Using UPET with PET-OMAD-S, shear modulus and bulk modulus were computed for 9 crystals of space group F-43m, and these values make up the table below.

| crystal | shear modulus (GPa) | bulk modulus (GPa) |
|---|---|---|
| NaLiAg6I8 | 4.2 | 24.3 |
| Li2AgGe | 28.5 | 58.1 |
| ZrSn5N8 | 95.2 | 179.1 |
| Li2InCd | 21.0 | 41.0 |
| HfSn5N8 | 102.6 | 183.9 |
| HfTeS | 15.8 | 36.8 |
| TiSn5N8 | 100.1 | 185.1 |
| ReTeS | 39.2 | 86.5 |
| GeSn14C | 17.4 | 46.0 |

The bulk modulus ranges from 24.3 GPa for NaLiAg6I8 up to 185.1 GPa for TiSn5N8. Next, set bulk modulus against shear modulus. On the whole, the crystals with a higher bulk modulus are those with a higher shear modulus. TiSn5N8 runs against this trend. Its bulk modulus is higher than that of HfSn5N8 (185.1 GPa against 183.9 GPa), yet its shear modulus is lower (100.1 GPa against 102.6 GPa). Among the crystals, 3 contain nitrogen. Their mean bulk modulus is 182.7 GPa, while that of the others is 48.8 GPa.